**C-axis Drude plasma energy, density of states near the Fermi level and c-axis product of resistivity and mean free path across crystals of four elements**

All values in the following table come from r2SCAN calculations in the unnamed code and give the c-axis Drude plasma energy, density of states near the Fermi level and c-axis product of resistivity and mean free path of 17 crystals of four elements.

| crystal | structure | c-axis Drude plasma energy (eV) | DOS within 0.2 eV of the Fermi level (states/eV per atom) | c-axis product of resistivity and mean free path (×10⁻¹⁶ Ω m²) |
|---|---|---|---|---|
| HfTiSnN3 | I4mm | 2.2 | 0.34 | 72.6 |
| Ta2WCN2 | P-6m2 | 0.7 | 0.22 | 204.1 |
| AuPd2SnSb | P3m1 | 5.1 | 0.36 | 14.7 |
| TiTa2CN2 | P-6m2 | 3.4 | 0.69 | 14.0 |
| TaWSiC | P3m1 | 4.2 | 0.58 | 11.8 |
| AlWAsC | P3m1 | 8.7 | 0.53 | 4.7 |
| TaNb2CN2 | P3m1 | 1.7 | 0.39 | 59.4 |
| Ga2SbAsN2 | P3m1 | 0.5 | 0.14 | 983.8 |
| TiNbCN | P4/mmm | 7.6 | 0.36 | 6.8 |
| ZrHfRuN3 | P3m1 | 4.9 | 0.34 | 10.8 |
| TaNbRu3W | P4mm | 3.5 | 0.77 | 16.8 |
| Ti2VCN2 | P3m1 | 4.8 | 0.44 | 10.8 |
| AlWCN | P3m1 | 2.9 | 0.23 | 28.3 |
| HfTaNbN3 | I4mm | 1.4 | 0.32 | 213.9 |
| AgAuPdSn2 | P3m1 | 4.4 | 0.30 | 21.8 |
| Ni2Pt2SiGe | P4mm | 3.2 | 0.12 | 36.6 |
| IrRuSiGe | P4mm | 5.5 | 0.42 | 9.8 |

Crystals with a higher c-axis Drude plasma energy mostly have a smaller c-axis product of resistivity and mean free path, although the trend is not strict. AgAuPdSn2 and TiTa2CN2 break the pattern: AgAuPdSn2 has the higher c-axis Drude plasma energy of the two (4.4 eV versus 3.4 eV), and still its c-axis product of resistivity and mean free path (21.8 ×10⁻¹⁶ Ω m²) is larger than that of TiTa2CN2 (14.0 ×10⁻¹⁶ Ω m²).